## Worked example on crystals of two elements: minimum optical phonon frequency, maximum zone-centre phonon frequency without LO shift and density

The table below listed the minimum optical phonon frequency, maximum zone-centre phonon frequency without LO shift and density of 12 crystals of two elements, all calculated with LDA in CP2K.

| crystal | min. optical phonon at Γ (cm⁻¹) | max. phonon at Γ, no LO shift (cm⁻¹) | density (g/cm³) |
|---|---|---|---|
| BP (P6_3/mmc) | 41.88 | 995 | 2.248 |
| Si7C (I-42m) | 167.40 | 707 | 2.602 |
| Si7Ge (I-42m) | 127.49 | 511 | 2.821 |
| Si5Ge (P2/m) | 81.00 | 513 | 2.963 |
| Si2Ge (C2/m) | 103.57 | 510 | 3.522 |
| YAl3 (Cu3Au type) | 179.07 | 302 | 3.873 |
| TiAl (P4/nmm) | 92.43 | 282 | 3.996 |
| SnSe (P4/nmm) | 51.81 | 134 | 6.316 |
| Ga3Ge (C2/m) | 10.32 | 201 | 6.626 |
| Sb2Te3 (R-3m) | 52.57 | 167 | 6.632 |
| AlFe3 (Fm-3m) | 223.71 | 377 | 7.338 |
| CoGe2 (fluorite) | 180.55 | 223 | 7.981 |

The highest maximum zone-centre phonon frequency without LO shift in the table belonged to BP, at 995 cm⁻¹, while SnSe had the lowest maximum zone-centre phonon frequency without LO shift, at 134 cm⁻¹. As a rule, though not without exceptions, the crystals with the higher density were those with the lower maximum zone-centre phonon frequency without LO shift. For AlFe3 compared with SnSe, the tendency was reversed. The density was 7.338 g/cm³ against 6.316 g/cm³, while the maximum zone-centre phonon frequency without LO shift was 377 cm⁻¹ against 134 cm⁻¹, so AlFe3 had the higher density and still the higher maximum zone-centre phonon frequency without LO shift. The comparison of CoGe2 and Sb2Te3 gave a further exception. For CoGe2 the density came out higher, at 7.981 g/cm³ against 6.632 g/cm³, and the maximum zone-centre phonon frequency without LO shift came out higher, at 223 cm⁻¹ against 167 cm⁻¹. Taking only the 4 crystals that contain silicon, we obtained a mean maximum zone-centre phonon frequency without LO shift of 560 cm⁻¹, compared with 335 cm⁻¹ for all others.